**Computed defect formation energy and gap between filled and empty levels for a set of point defects in crystals that contain sulfur**

We begin with a table of 9 point defects in crystals that contain sulfur and their defect formation energy and gap between filled and empty levels. The values come from calculations with r2SCAN+rVV10, carried out in the unnamed code.

| crystal | crystal structure | defect | defect formation energy (eV) | gap between filled and empty levels (eV) |
|---|---|---|---|---|
| ZrSnS4 | P2/m | Zr vacancy, cell of 23 atoms | 7.856 | 0.00 |
| WMoTe3S | P3m1 | Te interstitial, cell of 25 atoms | 4.202 | 0.00 |
| Mo4Se7S | P3m1 | H interstitial, cell of 37 atoms | 1.227 | 0.00 |
| WMoSe2S2 | P3m1 | S-on-Se antisite (site 3 of 4), cell of 36 atoms | -0.615 | 0.57 |
| Ge2Sn2Se3S | Pm | Se vacancy (site 4 of 6), cell of 31 atoms | 2.383 | 0.73 |
| GaInS3 | R3c | Ga-on-In antisite, cell of 40 atoms | 0.334 | 0.83 |
| CdSn5S6 | Pm | Cd-on-Sn antisite (site 3 of 5), cell of 24 atoms | 0.222 | 0.85 |
| PtSn2Se3S3 | Cm | Se-on-S antisite (site 2 of 3), cell of 36 atoms | 0.234 | 1.21 |
| ZnCdSeS | Pmm2 | Zn-on-Cd antisite, +0.75% biaxial strain in the (100) plane, cell of 32 atoms | -0.217 | 1.41 |

There is a tendency in the table for the defect formation energy to be lower where the gap between filled and empty levels is larger. The Se-on-S antisite in PtSn2Se3S3 and the S-on-Se antisite in WMoSe2S2 are one example that goes against this tendency. The Se-on-S antisite in PtSn2Se3S3 has the larger gap between filled and empty levels (1.21 eV against 0.57 eV), but its defect formation energy is higher: 0.234 eV against -0.615 eV.

If we take the 5 crystals that contain selenium, their mean defect formation energy is 0.602 eV. For the remaining crystals it is 3.153 eV. Of all the crystals listed, the Zr vacancy in ZrSnS4 has the highest defect formation energy, at 7.856 eV. The lowest defect formation energy belongs to the S-on-Se antisite in WMoSe2S2, at -0.615 eV.

All defects here carry no charge. Their energies are given for atoms exchanged with the pure elements.